# The maximum atomic spin moment, volume per atom and formation energy of crystals that contain europium

In the table below are the maximum atomic spin moment, volume per atom and formation energy of 10 crystals that contain europium. These values were not taken from elsewhere but calculated by us with PBE+U in VASP. The column for mean atomic mass is derived from the formulas alone and required no calculation.

| crystal | max. spin moment of an atom (μB) | volume per atom (Å³) | mean atomic mass (u) | formation energy (eV/atom) |
|---|---|---|---|---|
| Eu2Cu6P5 (I4/mmm) | 6.69 | 15.85 | 64.62 | -0.490 |
| EuRu2C2 (Fddd) | 6.71 | 14.11 | 75.62 | -0.015 |
| La2Eu3Al2Ir3 (I2_13) | 6.72 | 25.28 | 136.43 | -0.535 |
| EuPd4Si4 (I4/m) | 6.73 | 18.37 | 76.66 | -0.540 |
| EuAl8Ga4 (I4/mmm) | 6.73 | 18.84 | 49.75 | -0.044 |
| Ba5Eu2Pd13 (P-3m1) | 6.74 | 22.53 | 118.70 | -0.569 |
| EuZn8Cd3 (I4_1/amd) | 6.74 | 18.68 | 84.35 | -0.136 |
| EuCo9Au4 (I4/mcm) | 6.74 | 15.06 | 105.02 | 0.073 |
| Eu3AlBi3 (Cmce) | 6.75 | 36.06 | 158.54 | -0.699 |
| Eu4AlTl (F-43m) | 6.84 | 36.43 | 139.87 | -0.197 |

The largest maximum atomic spin moment in the table belongs to Eu4AlTl (6.84 μB), and the smallest to Eu2Cu6P5 (6.69 μB). Looking across the table, the mean atomic mass and the maximum atomic spin moment mostly move together, so that a higher mean atomic mass usually comes with a larger maximum atomic spin moment. This tendency does not hold everywhere. La2Eu3Al2Ir3 has a higher mean atomic mass than EuZn8Cd3 (136.43 u against 84.35 u), yet its maximum atomic spin moment of 6.72 μB is smaller than the 6.74 μB of EuZn8Cd3. Likewise, EuRu2C2 does not follow the pattern when set beside EuAl8Ga4. Its mean atomic mass is higher (75.62 u compared with 49.75 u), while its maximum atomic spin moment is smaller (6.71 μB compared with 6.73 μB). The mean maximum atomic spin moment of the 4 crystals that contain aluminium is 6.76 μB. The crystals that remain have a mean maximum atomic spin moment of 6.73 μB.